This report covers 8 crystals of three elements. Their densities of states near the Fermi level were obtained from PBE calculations carried out with Quantum ESPRESSO. Unlike the other columns, the mean atomic mass needs no calculation. It follows from the formula.

| crystal | structure | mean atomic mass (u) | DOS within 0.2 eV of the Fermi level (states/eV per atom) |
|---|---|---|---|
| NiPtMo2 | P2/m | 111 | 1.0 |
| NbNi2Ge | Pmmn | 71 | 0.9 |
| MnCrSi2 | P2_1 | 41 | 0.8 |
| InPt6Bi | P4/mmm | 187 | 0.4 |
| Zr3TiN4 | Pmmm | 47 | 0.4 |
| NiWGe | P4/nmm | 105 | 0.4 |
| Mg4CdAg5 | P4/mmm | 75 | 0.3 |
| TaWSi4 | C2/m | 80 | 0.2 |

Among these crystals, TaWSi4 has the lowest density of states near the Fermi level, 0.2 states/eV per atom, while NiPtMo2 has the highest density of states near the Fermi level, 1.0 states/eV per atom. For this set of crystals there is no obvious connection between the density of states near the Fermi level and the mean atomic mass. For the 3 crystals that contain nickel, the density of states near the Fermi level averages 0.8 states/eV per atom, compared with 0.4 states/eV per atom for all the others.